The table below contains 17 point defects in crystals that contain arsenic, together with their maximum shift of a host atom, defect formation energy and outward shift of the neighbours as calculated in SevenNet 0.13.0 with SevenNet-l3i5.

```
crystal     crystal structure                                                                defect  max. shift of a host atom (Å)  defect formation energy (eV)  mean outward shift of neighbours (Å)
Al3SbAs2                I-4m2                                   Al-on-Sb antisite, cell of 54 atoms                           0.10                         1.597                                -0.065
Ga3B4As7                  R3m                            Ga vacancy (site 1 of 3), cell of 41 atoms                           0.32                         0.650                                -0.235
ZnSnSbAs                  R3m                                          As vacancy, cell of 27 atoms                           0.69                         0.991                                 0.232
Ta2Nb4AsP5                 Cm                     Nb-on-Ta antisite (site 2 of 2), cell of 36 atoms                           0.01                        -0.144                                 0.012
Ga2AsP                     Cm                            As vacancy (site 2 of 2), cell of 31 atoms                           0.06                         2.589                                -0.014
Al4AsP3                  Amm2                             P vacancy (site 1 of 2), cell of 31 atoms                           0.63                         3.898                                -0.218
GaIn5SbAs5               P3m1                                          Ga vacancy, cell of 47 atoms                           0.41                         2.034                                -0.186
TaSiAs                 P4/nmm                                          Si vacancy, cell of 23 atoms                           0.15                         2.003                                -0.051
Ga6As5P                  P3m1                            As vacancy (site 2 of 5), cell of 35 atoms                           0.06                         2.484                                -0.037
AlAs              zinc blende                                   Al-on-As antisite, cell of 54 atoms                           0.09                         1.855                                 0.089
B3AsP2                   Pmm2                      As-on-B antisite (site 3 of 4), cell of 24 atoms                           0.36                         1.462                                 0.321
MgZn2As2P4              P-42m                                   As-on-Mg antisite, cell of 36 atoms                           0.16                         1.125                                -0.066
Al2GaSbAs2               P3m1                                   Al-on-Sb antisite, cell of 24 atoms                           0.07                         1.644                                -0.048
RbZn4As3               P4/mmm                     Zn-on-As antisite (4-fold site), cell of 32 atoms                           0.06                         1.321                                -0.040
In2AsP                    R3m  As vacancy, +3% biaxial strain in the (0001) plane, cell of 27 atoms                           0.16                         2.271                                -0.063
Al2SbAs                  P3m1           Sb-on-Al antisite (next to 1 As and 3 Sb), cell of 36 atoms                           0.30                         1.414                                 0.152
Al2AsP                   P3m1                                    P-on-As antisite, cell of 36 atoms                           0.08                        -0.279                                -0.072
```

There is no clear tendency linking the defect formation energy to the outward shift of the neighbours here. The highest defect formation energy in the table belongs to the P vacancy in Al4AsP3, at 3.898 eV, and the lowest to the P-on-As antisite in Al2AsP, at -0.279 eV. The defect energies are for neutral defects, with atoms exchanged with the pure elements.